This table holds calculated band gaps for 11 crystals that contain lutetium. The method was PBEsol, and the program was VASP. Relaxation of the structures preceded these runs and used PBE. Mean atomic mass comes from the formula, not from the calculations.

| crystal | band gap (eV) | mean atomic mass (u) |
|---|---|---|
| CsLuAg8Sb4 (C2/m) | 0.000 | 118.42 |
| LuTaO4 (P-4m2) | 2.459 | 69.99 |
| LuScO3 (R-3c) | 3.422 | 53.58 |
| LuScS3 (R-3c) | 1.577 | 63.22 |
| Lu4NbAlO10 (Cc) | 3.509 | 61.23 |
| LuBi (rock salt) | 0.000 | 191.97 |
| CaLu2ZrCu4 (R-3m) | 0.000 | 91.93 |
| LuGa3O6 (R3) | 2.578 | 48.01 |
| LuYTa2O8 (C2) | 4.039 | 62.81 |
| LaLuSc2Al4O12 (C2/m) | 3.619 | 35.19 |
| La4Lu2ScAlO12 (Cm) | 3.454 | 58.48 |

A larger band gap usually goes with a lower mean atomic mass in this table. Not all pairs follow the trend. LuYTa2O8 has a larger band gap than LuGa3O6 (4.039 eV vs. 2.578 eV). Its mean atomic mass is higher, though: 62.81 u vs. 48.01 u.

One more exception concerns Lu4NbAlO10 and LuScO3. The band gap is 3.509 eV for Lu4NbAlO10 and 3.422 eV for LuScO3, so it is larger for Lu4NbAlO10. The mean atomic mass is 61.23 u for Lu4NbAlO10 and 53.58 u for LuScO3. So Lu4NbAlO10 has the higher mean atomic mass here as well. The 7 crystals that contain oxygen have a mean band gap of 3.297 eV. The rest average 0.394 eV.